Using VASP and MVS, we determined the minimum direct gaps of 15 crystals of three elements. The table summarizes these results. Prior to these calculations, the structures were relaxed with r2SCAN. Values of the mean atomic mass were taken from the formula of each crystal rather than from the calculations.

```
crystal       structure  mean atomic mass (u)  minimum direct gap (eV)
In5Sb3As2          Imm2                 108.9                    1.049
NbRhGe     half-Heusler                  89.5                    1.252
NbRhPb     half-Heusler                 134.3                    1.027
Mg2TeSe            R-3m                  63.8                    2.440
HfSnO4             Cmmm                  60.2                    3.360
CdHg2S3            Imm2                 101.6                    1.164
GaAlP2           Pmn2_1                  39.7                    2.210
MgHg2S3            Imm2                  86.9                    1.716
MgCdTe2           I-42d                  98.0                    3.077
MgGeO3             Cmcm                  29.0                    4.162
Mg2SeS             R-3m                  39.9                    3.890
ScInN2         I4_1/amd                  46.9                    2.474
AlInP2           Pmn2_1                  50.9                    2.355
GaSbO4             C2/m                  42.6                    2.829
Cd3Se2S            P3m1                  87.9                    1.833
```

The extremes of the minimum direct gap were 4.162 eV for MgGeO3 and 1.027 eV for NbRhPb. A larger minimum direct gap was, as a rule, accompanied by a lower mean atomic mass. The comparison of HfSnO4 with GaAlP2 ran counter to this: a minimum direct gap of 3.360 eV against 2.210 eV came with a mean atomic mass of 60.2 u against 39.7 u, so the mean atomic mass of HfSnO4 was higher. MgCdTe2 and AlInP2 formed a further exception: the minimum direct gap of MgCdTe2 was larger (3.077 eV against 2.355 eV), whereas its mean atomic mass was higher (98.0 u against 50.9 u).